The following table holds calculated values. It gives the density of states near the Fermi level and mean nearest-neighbour distance for 8 crystals that contain silicon. The calculations used r2SCAN in the unnamed code.

| crystal | structure | DOS within 0.2 eV of the Fermi level (states/eV per atom) | mean nearest-neighbour distance (Å) |
|---|---|---|---|
| SiC | rock salt | 0.10 | 2.01 |
| FeCuSi4 | R-3m | 0.28 | 2.29 |
| Co3PdSi2Ge2 | Pm | 0.32 | 2.31 |
| Ni2Pd2SiGe3 | Pm | 0.35 | 2.38 |
| Ti6Si2B | P-62m | 0.57 | 2.50 |
| TiNiSi2Ge2 | C2 | 0.48 | 2.51 |
| SiSn | NiAs type | 0.48 | 2.83 |
| ThSi | Pnma | 0.59 | 2.84 |

Among these crystals, the mean nearest-neighbour distance is largest for ThSi (2.84 Å). It is smallest for SiC (2.01 Å). Crystals with a larger mean nearest-neighbour distance mostly have a higher density of states near the Fermi level as well. Compare SiSn with Ti6Si2B. The mean nearest-neighbour distance is larger for SiSn (2.83 Å against 2.50 Å). The density of states near the Fermi level is lower for SiSn (0.48 states/eV per atom against 0.57 states/eV per atom). This runs against the tendency. Not every crystal here has necessarily been made. The calculations cannot tell us which ones can be. Some exist only on paper.